Here are 6 films with (111) faces, with their work function and density of states near the Fermi level as calculated with LDA using VASP. The atoms sit where a prior relaxation with r2SCAN placed them.

| crystal | crystal structure | film | work function (eV) | DOS within 0.2 eV of the Fermi level (states/eV per atom) |
|---|---|---|---|---|
| Pt3O4(111) | Pm-3n | 4.8 Å | 5.821 | 1.3 |
| Cu3Pt(111) | Cu3Au type | 10.6 Å | 5.390 | 0.4 |
| IrSi2(111) | fluorite | 6.6 Å | 5.189 | 0.5 |
| Cu3Ag(111) | Cu3Au type | 8.6 Å | 5.064 | 0.3 |
| Ga2Au(111) | antifluorite | 7.0 Å | 4.404 | 0.4 |
| V(111) | bcc | 7.7 Å | 4.006 | 1.5 |

Set side by side, the densities of states near the Fermi level and work functions in the table do not follow each other in any obvious way. V(111) tops the list for density of states near the Fermi level with 1.5 states/eV per atom, while Cu3Ag(111) comes last with 0.3 states/eV per atom.